The table below lists density of states near the Fermi level and defect formation energy for 11 point defects in crystals that contain gold, all calculated with PBEsol in VASP.

<table>
<tr><th>crystal</th><th>crystal structure</th><th>defect</th><th>DOS within 0.4 eV of the Fermi level (states/eV per atom)</th><th>defect formation energy (eV)</th></tr>
<tr><td>YAuSn</td><td>P6_3mc</td><td>Sn vacancy, cell of 35 atoms</td><td>0.34</td><td>2.99</td></tr>
<tr><td>In4AuPt</td><td>R-3m</td><td>Au vacancy, cell of 23 atoms</td><td>0.41</td><td>1.34</td></tr>
<tr><td>AlGa7Au4</td><td>Amm2</td><td>Ga vacancy (site 2 of 5), cell of 23 atoms</td><td>0.36</td><td>1.22</td></tr>
<tr><td>Ni4CuAuSn2</td><td>R-3m</td><td>Au vacancy, cell of 31 atoms</td><td>0.56</td><td>1.05</td></tr>
<tr><td>Au2PbP2</td><td>Cmcm</td><td>P-on-Au antisite (3-fold site), cell of 30 atoms</td><td>0.32</td><td>1.01</td></tr>
<tr><td>Ag2AuPd</td><td>Pmm2</td><td>Ag vacancy (next to 6 Ag, 4 Au and 2 Pd), cell of 31 atoms</td><td>0.34</td><td>0.90</td></tr>
<tr><td>AgAu3</td><td>C2/m</td><td>H interstitial, cell of 37 atoms</td><td>0.27</td><td>0.69</td></tr>
<tr><td>Ag3Au5</td><td>I4/mmm</td><td>Ag vacancy (next to 4 Ag and 8 Au), cell of 31 atoms</td><td>0.27</td><td>0.68</td></tr>
<tr><td>Ti3Au</td><td>Pm-3n</td><td>Ti-on-Au antisite, cell of 32 atoms</td><td>1.21</td><td>0.61</td></tr>
<tr><td>Cu3Au</td><td>P-6m2</td><td>Au-on-Cu antisite (next to 12 Cu), cell of 36 atoms</td><td>0.31</td><td>-0.22</td></tr>
<tr><td>Sc3AuRu2</td><td>P4/mmm</td><td>Au-on-Ru antisite, cell of 24 atoms</td><td>0.46</td><td>-0.37</td></tr>
</table>

For these crystals, knowing the density of states near the Fermi level tells you little about the defect formation energy. Defect energies are for the neutral state, taking the pure elements as the source and sink of atoms.